# Calculated defect formation energy, maximum shift of a host atom and outward shift of the neighbours of point defects in crystals that contain sulfur

This table holds defect formation energy, maximum shift of a host atom and outward shift of the neighbours for 15 point defects in crystals that contain sulfur. The calculations used rev-vdW-DF2 as implemented in VASP.

| crystal | crystal structure | defect | defect formation energy (eV) | max. shift of a host atom (Å) | mean outward shift of neighbours (Å) |
|---|---|---|---|---|---|
| PtSnS4 | P3m1 | Pt vacancy, cell of 23 atoms | 3.67 | 0.840 | -0.133 |
| WSeS | P-6m2 | W-on-S antisite, cell of 24 atoms | 6.42 | 0.094 | -0.082 |
| MoSeS | P-6m2 | Mo-on-S antisite, +2% biaxial strain in the (0001) plane, cell of 24 atoms | 5.25 | 0.093 | -0.060 |
| NbWTe2S2 | P-6m2 | W-on-Te antisite, cell of 24 atoms | 2.70 | 0.070 | -0.053 |
| Mo4TeSe5S2 | P3m1 | S-on-Se antisite (site 2 of 5), cell of 36 atoms | -0.53 | 0.040 | -0.040 |
| Mo4Se7S | Pm | S-on-Se antisite (site 4 of 7), cell of 24 atoms | -0.52 | 0.025 | -0.025 |
| Mo2Se3S | P3m1 | S-on-Se antisite (site 1 of 3), cell of 24 atoms | -0.56 | 0.023 | -0.023 |
| TiMoS4 | P-6m2 | S vacancy (next to 3 Mo), cell of 23 atoms | 3.46 | 0.084 | -0.015 |
| WMoTe2S2 | P3m1 | Mo vacancy (next to 3 S and 3 Te), cell of 35 atoms | 3.73 | 0.246 | 0.002 |
| HfSnS4 | P3m1 | S vacancy (site 1 of 4), cell of 23 atoms | 1.69 | 0.658 | 0.009 |
| NbWSe3S | P3m1 | Nb-on-W antisite, cell of 24 atoms | -0.89 | 0.033 | 0.031 |
| Mo3SnS8 | P-6m2 | S vacancy (site 1 of 4), cell of 35 atoms | 3.48 | 0.119 | 0.031 |
| Pt2SnSe3S3 | P3m1 | Pt vacancy (next to 6 S), cell of 35 atoms | 3.87 | 0.415 | 0.144 |
| PdSeS | Pca2_1 | Se-on-Pd antisite, cell of 24 atoms | 1.67 | 0.258 | 0.180 |
| BPS4 | I222 | B vacancy, +2.4% biaxial strain in the (001) plane, cell of 35 atoms | 3.70 | 0.227 | 0.188 |

Of all crystals here, the B vacancy in BPS4 has the largest outward shift of the neighbours (0.188 Å) and the Pt vacancy in PtSnS4 the smallest outward shift of the neighbours (-0.133 Å). The outward shift of the neighbours and the maximum shift of a host atom show no clear relation in this table.